Table of maximum atomic spin moment, density of states near the Fermi level and work function for films with (10-10) faces

None of the numbers below were measured. The maximum atomic spin moment, density of states near the Fermi level and work function of these 7 films with (10-10) faces were calculated with PBE in VASP. Before these calculations, the structures had been relaxed with PBEsol.

| crystal | crystal structure | film | max. spin moment of an atom (μB) | DOS within 0.2 eV of the Fermi level (states/eV per atom) | work function (eV) |
|---|---|---|---|---|---|
| CrTe(10-10) | NiAs type | 14.0 Å | 3.696 | 0.602 | 4.48 |
| CrPdSb2(10-10) | – | 7 Å, Sb at the surface | 3.057 | 0.543 | 4.65 |
| CrPdSbAs(10-10) | – | 7 Å, As at the surface | 2.879 | 0.541 | 4.78 |
| Fe3Se2S(10-10) | – | 10 Å, S at the surface | 2.370 | 1.130 | 5.13 |
| FeGe(10-10) | – | 7 Å, Ge at the surface | 2.154 | 0.821 | 4.47 |
| CoPd(10-10) | R-3m | 6.1 Å | 1.961 | 1.185 | 4.82 |
| TaCrC2(10-10) | R-3m | 5.3 Å | 0.847 | 0.503 | 4.41 |

No crystal in the table exceeds the maximum atomic spin moment of CrTe(10-10), at 3.696 μB, and none falls below that of TaCrC2(10-10), at 0.847 μB. Knowing the maximum atomic spin moment of a crystal here tells you little about its work function.